Calculated mean nearest-neighbour distance and surface energy of films that contain fluorine

In this example, 15 films that contain fluorine are compared. Their mean nearest-neighbour distance and surface energy were calculated with PBE, using Quantum ESPRESSO 7.5.

| crystal | crystal structure | film | mean nearest-neighbour distance (Å) | surface energy (J/m²) |
|---|---|---|---|---|
| KCaCO3F(11-20) | P-6m2 | 12.9 Å | 1.779 | 0.42 |
| Al4N3F3(100) | C2 | 16.4 Å | 1.870 | 1.68 |
| VBiN2F2(010) | Cmmm | 3.8 Å | 1.993 | 0.24 |
| MgZnF4(100) | Cmmm | 13.4 Å | 1.998 | 0.45 |
| RbNaTiF6(110) | F-43m | 6.0 Å | 2.024 | 0.25 |
| Rb2LiFeF6(11-20) | P-3m1 | 9.1 Å | 2.099 | 0.23 |
| SnF2(001) | P4_12_12 | 10.6 Å | 2.116 | 0.14 |
| Ca2ClF3(11-20) | R3m | 7.8 Å | 2.300 | 0.45 |
| SrZnPF(100) | P4/nmm | 8.1 Å | 2.397 | 0.67 |
| Y2ClF(11-20) | R3m | 5.5 Å | 2.433 | 0.61 |
| Ag2F(11-20) | CdI2 type | 7.6 Å | 2.457 | 0.58 |
| SrF2(111) | fluorite | 6.8 Å | 2.496 | 0.34 |
| BaF2(111) | fluorite | 7.2 Å | 2.656 | 0.27 |
| Cs4RbF5(010) | C2/m | 8.5 Å | 2.801 | 0.23 |
| RbF(001) | rock salt | 23.0 Å | 2.846 | 0.15 |

Of all crystals in the table, RbF(001) has the largest mean nearest-neighbour distance, 2.846 Å, while KCaCO3F(11-20) has the smallest mean nearest-neighbour distance, 1.779 Å. From these values, no clear connection between surface energy and mean nearest-neighbour distance can be drawn.